Crystals of space group I4/mmm and their calculated shear modulus and elastic constant C33

The table below gives the shear modulus and elastic constant C33 of 11 crystals of space group I4/mmm, as calculated with PET-OMAD-S in UPET 0.3.1.

```
crystal	shear modulus (GPa)	C33 (GPa)
Ti2NbN3	145.56	581
YIn2BN4	54.37	520
Nb3Pt4	59.35	387
V2In	68.95	208
Nb8In	25.01	197
CaPd2Si2	41.98	179
LaRu2Si2	64.80	158
Pb5Te4S	19.94	117
RbN2	9.41	93
SrCd2Ge2	17.36	68
Rb2Mg5Sn3	11.47	27
```

Of the crystals in the table, Ti2NbN3 has the highest shear modulus, at 145.56 GPa, and RbN2 the lowest, at 9.41 GPa. Crystals with a higher shear modulus tend, on the whole, to have a higher elastic constant C33 as well. An exception is found in V2In and YIn2BN4. The shear modulus of V2In is higher (68.95 GPa against 54.37 GPa), but its elastic constant C33, at 208 GPa, is lower than that of YIn2BN4, at 520 GPa. The same irregularity appears in the comparison of LaRu2Si2 with Nb8In. Here the shear modulus of LaRu2Si2 (64.80 GPa) is higher than that of Nb8In (25.01 GPa), and yet the elastic constant C33 of LaRu2Si2 is lower, 158 GPa against 197 GPa. The 3 crystals that contain niobium have a mean shear modulus of 76.64 GPa, while the remaining crystals have a mean of 36.03 GPa.